We calculated the band gap, mean nearest-neighbour distance and formation energy of 15 crystals of space group Pm that contain phosphorus. The method was r2SCAN. The calculations ran in VASP. The mean atomic mass is not a result of the calculations. It follows from the formula. These calculations do not settle whether each crystal can be made. Several may exist only on paper.

```
crystal	band gap (eV)	mean nearest-neighbour distance (Å)	mean atomic mass (u)	formation energy (eV/atom)
Ta2NbPN2	0.0	2.1482	85.6	-0.99
TaNbP2	0.0	2.4302	84.0	-0.50
In4AsP3	0.8	2.5656	78.4	-0.37
Cd2GeSnAsP3	0.0	2.4416	73.0	-0.08
GaInAsP	0.7	2.4523	72.6	-0.40
TaNb3P3N	0.0	2.4142	70.8	-0.97
Al3GaSb3P	0.7	2.5262	68.4	-0.30
Cu3AgP4Se4	0.0	2.2470	61.5	-0.15
Ga4AsP3	1.5	2.3679	55.8	-0.49
Al6Sb2As3P	1.1	2.4743	55.1	-0.48
Al2SbP	1.0	2.4498	51.7	-0.44
Zr2As3PS12	1.4	2.1630	45.7	-0.64
Al3GaAs2P2	1.8	2.3867	45.3	-0.63
Al4AsP3	2.1	2.3781	34.5	-0.71
Nb2VPO10	1.3	1.7488	30.6	-2.45
```

As a rule, a higher mean atomic mass goes with a smaller band gap in this table. An exception is In4AsP3. Its mean atomic mass of 78.4 u is higher than the 61.5 u of Cu3AgP4Se4. Its band gap of 0.8 eV is larger than the 0.0 eV of Cu3AgP4Se4. Take the 3 crystals that contain tantalum. Their band gaps average 0.0 eV. The remaining crystals average 1.0 eV.